Change in volume per atom and distance to the site's neighbours across point defects in crystals that contain hafnium

This table holds calculated values of the change in volume per atom and distance to the site's neighbours for 7 point defects in crystals that contain hafnium. The calculations were done in SIESTA at the WC level.

| crystal | crystal structure | defect | change in volume (%) | mean distance to neighbours (Å) |
|---|---|---|---|---|
| Hf4S7O | P1 | 7.14% Cl | -0.069 | 2.637 |
| HfTi4N5 | R-3m | 20% O | 0.347 | 2.240 |
| HfSnO4 | Cmmm | 6.25% F, +3% biaxial strain in the (001) plane | 1.431 | 2.252 |
| HfTi3O8 | Cmmm | Nb-doped, cell of 24 atoms | 1.835 | 1.994 |
| Hf4Al3 | P6/mmm | 25% Y, +3% biaxial strain in the (0001) plane | 2.278 | 2.707 |
| HfTaSi | Amm2 | 25% Y | 2.730 | 2.928 |
| HfTi2SiO8 | Pm | 12.5% F | 2.808 | 2.188 |

For this set of crystals, the change in volume per atom and the distance to the site's neighbours vary without any clear link between them. The change in volume per atom ranges from -0.069 % for Hf4S7O with 7.14% Cl up to 2.808 % for HfTi2SiO8 with 12.5% F.